# Ionisation energy, electron affinity and band gap calculated for sheets that contain selenium

For 6 sheets that contain selenium, the ionisation energy, electron affinity and band gap are given in the following table. The values were obtained from calculations with LDA in Quantum ESPRESSO 7.5. Before these calculations, the crystal structures had been relaxed with PBE+D3(BJ).

| crystal | form | ionisation energy (eV) | electron affinity (eV) | band gap (eV) |
|---|---|---|---|---|
| Bi2Se2S | single layer | 6.19 | 5.33 | 0.9 |
| PtSe2 | single layer | 5.89 | 4.62 | 1.3 |
| Mo2SeS3 | 2 layers | 5.87 | 4.70 | 1.2 |
| HfSe2 | 2 layers | 5.67 | 5.31 | 0.4 |
| MoSe2 | single layer | 5.56 | 4.00 | 1.6 |
| As2Se3 | single layer | 5.36 | 4.66 | 0.7 |

The band gap ranges from 0.4 eV for HfSe2 to 1.6 eV for MoSe2. A larger band gap mostly goes with a smaller electron affinity in this table, but not in every case. Not all crystals follow the trend, as Bi2Se2S and HfSe2 show. The band gap is larger for Bi2Se2S (0.9 eV versus 0.4 eV), but the electron affinity of Bi2Se2S, 5.33 eV, is larger than that of HfSe2, 5.31 eV.